### Crystals of space group P6_3/m that contain boron: net spin moment per atom outside the frozen 4f shells, lattice parameter a and formation energy

The table lists net spin moment per atom outside the frozen 4f shells, lattice parameter a and formation energy for 6 crystals of space group P6_3/m that contain boron, calculated with PBE in VASP 6.6.1. The mean atomic mass is not a calculated result but follows from the formula.

```
crystal     net moment per atom, without frozen 4f (μB)  mean atomic mass (u)  a (Å)  formation energy (eV/atom)
HoCo3BC3                                          0.000                 48.57  7.714                        0.18
Ho3Ni2B3C3                                        0.000                 61.88  8.214                       −0.36
Dy3Mn2B3C3                                        0.125                 60.53  8.274                       −0.40
Sm3Co2B6                                          0.054                 57.62  8.459                       −0.23
Tb3MnNiB6                                         0.103                 59.57  8.483                       −0.27
Nd3NiB3C3                                         0.000                 55.99  8.995                       −0.01
```

A plot of net spin moment per atom outside the frozen 4f shells against lattice parameter a for these crystals would show scatter rather than a trend. Of all entries, Nd3NiB3C3 reaches the largest lattice parameter a, 8.995 Å, while HoCo3BC3 has the smallest lattice parameter a, 7.714 Å. Mean lattice parameter a: 8.564 Å for the 3 crystals that contain nickel, 8.149 Å for the remaining ones.